Calculated with r2SCAN in VASP, the surface energy and density of states near the Fermi level of 15 films that contain boron are summarized in the following table.

| crystal | crystal structure | film | surface energy (J/m²) | DOS within 0.2 eV of the Fermi level (states/eV per atom) |
|---|---|---|---|---|
| MoB2(10-11) | P6/mmm | 10.2 Å | 0.919 | 0.35 |
| MgB2(10-11) | P6/mmm | 8.5 Å | 1.942 | 0.23 |
| YB2(11-20) | P6/mmm | 9.8 Å | 2.126 | 0.47 |
| NbB2(10-11) | P6/mmm | 4.2 Å | 2.126 | 0.26 |
| ScBC(11-20) | P6_3/mmc | 7.3 Å | 2.214 | 0.37 |
| ThB6(311) | Pm-3m | 6.2 Å | 2.231 | 0.28 |
| TaB2(11-20) | P6/mmm | 9.3 Å | 2.291 | 0.29 |
| ThRu2B2(001) | Fddd | 7.5 Å | 2.299 | 0.55 |
| VB2(10-11) | P6/mmm | 3.9 Å | 2.482 | 0.32 |
| Ni2B(101) | I4/mcm | 6.4 Å | 2.498 | 0.62 |
| Co2MoB4(001) | Immm | 6.2 Å | 2.591 | 0.58 |
| UReB4(010) | Cmmm | 4.6 Å | 2.848 | 0.66 |
| ZrCoBC(100) | P4/nmm | 8.4 Å | 3.009 | 0.46 |
| W2B(101) | I4/mcm | 7.2 Å | 3.470 | 0.51 |
| V3B2(100) | P4/mbm | 11.4 Å | 4.162 | 0.56 |

Across the table, density of states near the Fermi level and surface energy broadly rise together. Exceptions do occur. YB2(11-20) has a higher density of states near the Fermi level than VB2(10-11) (0.47 states/eV per atom against 0.32 states/eV per atom), yet its surface energy is lower (2.126 J/m² against 2.482 J/m²). The density of states near the Fermi level hardly distinguishes ThRu2B2(001) (0.55 states/eV per atom) from V3B2(100) (0.56 states/eV per atom), but the surface energy does, at 2.299 J/m² and 4.162 J/m².